## Films that contain scandium and their ionisation energy, mean nearest-neighbour distance and band gap

The table below lists 9 films that contain scandium with their ionisation energy, mean nearest-neighbour distance and band gap. All values were calculated with r2SCAN in the unnamed plane-wave code.

| crystal | crystal structure | film | ionisation energy (eV) | mean nearest-neighbour distance (Å) | band gap (eV) |
|---|---|---|---|---|---|
| ScVO4(101) | I4_1/a | 13.2 Å | 6.78 | 1.780 | 2.89 |
| ScIn2Cu3O6(010) | C2/m | 9.8 Å | 4.36 | 1.891 | 0.86 |
| ScZrTaO6(100) | P4_2nm | 9.6 Å | 8.01 | 1.955 | 4.07 |
| Sc2GaN3(100) | Cmc2_1 | 10.7 Å | 3.09 | 2.003 | 1.39 |
| ScInN2(11-20) | P3m1 | 5.3 Å | 4.53 | 2.053 | 1.19 |
| ScAlN2(110) | P4/mmm | 10.7 Å | 3.75 | 2.079 | 1.74 |
| YSc2N3(001) | Immm | 9.8 Å | 3.75 | 2.158 | 0.53 |
| ScN(001) | rock salt | 11.2 Å | 3.67 | 2.198 | 0.39 |
| Sc2Ge2Te4Se(010) | Cm | 5.8 Å | 5.26 | 2.695 | 1.61 |

Among these crystals, ScZrTaO6(100) has the largest band gap (4.07 eV) and ScN(001) the smallest (0.39 eV). If you compare pairs of crystals, the one with the higher ionisation energy mostly also has the larger band gap. An example that breaks the pattern: ScInN2(11-20) (ionisation energy 4.53 eV, band gap 1.19 eV) and ScAlN2(110) (ionisation energy 3.75 eV, band gap 1.74 eV). Although the ionisation energy of ScInN2(11-20) is higher, its band gap is smaller.